## A table of minimum direct gaps for crystals of four elements

Below are 7 crystals of four elements with their minimum direct gaps, calculated with optB88-vdW using VASP. All structures had been relaxed with PBEsol before these calculations. The mean atomic mass comes straight from the formula, not from the calculations.

```
crystal	mean atomic mass (u)	minimum direct gap (eV)
K2TaNbO6 (Pm)	45	2.322
LaMg2NbO6 (Fm-3m)	38	0.362
CsRbSnF6 (P3m1)	50	5.557
K2Ge2I3Br3 (Cm)	84	0.727
LiGaW2O8 (P2/c)	48	3.239
BaSn2PbO6 (P4/mmm)	68	1.945
SrCaZr2O6 (P4/mmm)	41	3.504
```

The mean atomic mass does not follow the minimum direct gap in any clear way. The largest minimum direct gap belongs to CsRbSnF6 (5.557 eV), the smallest minimum direct gap to LaMg2NbO6 (0.362 eV).